## Net spin moment per atom and volume per atom in crystals that contain cobalt

The table below lists the net spin moment per atom and volume per atom of 13 crystals that contain cobalt, all of which I calculated with PBE in VASP 6.6.1.

```
crystal             net moment per atom (μB)  volume per atom (Å³)
Hf2GaCo2 (P4/mbm)                       0.00                  15.7
CoNiSi2 (Pmm2)                          0.08                  11.5
LaCoPO (P4/nmm)                         0.14                  16.5
FeCoSb4 (Fdd2)                          0.16                  20.4
Ba5Co17Si8 (Amm2)                       0.37                  15.8
CoCuS2 (P-6m2)                          0.45                  16.5
Ca2Co3Ge2 (Pmma)                        0.46                  18.4
ZrVCo6 (P6_3/mmc)                       0.57                  12.1
CsCoCl3 (P6_3/mmc)                      0.60                  28.1
KCo4Ge2 (I4/mcm)                        0.74                  15.4
Fe5CoTe6 (P-3m1)                        0.87                  18.5
MnFe2CoPt8 (Pmm2)                       1.20                  14.6
FeCo3 (Cu3Au type)                      1.86                  11.1
```

Of the crystals listed, FeCo3 has the largest net spin moment per atom, 1.86 μB, and Hf2GaCo2 the smallest, 0.00 μB. Knowing the volume per atom of a crystal in this table tells little about its net spin moment per atom. The 4 crystals that contain iron have a mean net spin moment per atom of 1.02 μB. The others average 0.38 μB. Densities from PBE are usually slightly too low, since its volumes are usually slightly larger than measured.